### Calculated transverse speed of sound, elastic constant C33 and mean nearest-neighbour distance for crystals of space group R-3m

This covers 13 crystals of space group R-3m. For each one the table gives transverse speed of sound, elastic constant C33 and mean nearest-neighbour distance, calculated with PET-OMAD-S in UPET 0.3.1.

```
crystal    transverse speed of sound (km/s)  C33 (GPa)  mean nearest-neighbour distance (Å)
ZrTi4N5                                5.07      416.3                                2.123
YSc2In2N5                              4.14      339.3                                2.292
Hf2Ti2VN5                              3.96      406.8                                2.140
LaOF                                   3.71      153.3                                2.463
Hf5CN4                                 3.44      424.3                                2.247
SrNiF6                                 2.35      149.5                                1.890
InCuO2                                 2.27      332.3                                1.912
KTlO2                                  2.13      120.1                                2.418
CuAg                                   2.03      209.6                                2.684
K4CdP2                                 1.87       39.4                                2.892
AgSbTe2                                1.70       67.2                                2.968
Pb2TeS                                 1.69       63.8                                3.037
Ag2Bi                                  1.33      114.3                                2.891
```

Ag2Bi has the lowest transverse speed of sound here, 1.33 km/s. At the other end is ZrTi4N5, with 5.07 km/s. If you sort by elastic constant C33, the transverse speed of sound mostly rises along with it. A higher elastic constant C33 tends to mean a higher transverse speed of sound. It doesn't hold for every pair. Hf5CN4 has an elastic constant C33 of 424.3 GPa and YSc2In2N5 one of 339.3 GPa. Still, the transverse speed of sound of Hf5CN4 (3.44 km/s) is lower than that of YSc2In2N5 (4.14 km/s). Another case is Ag2Bi against K4CdP2. With 114.3 GPa against 39.4 GPa, Ag2Bi has the higher elastic constant C33. Even so, its transverse speed of sound is lower: 1.33 km/s for Ag2Bi and 1.87 km/s for K4CdP2.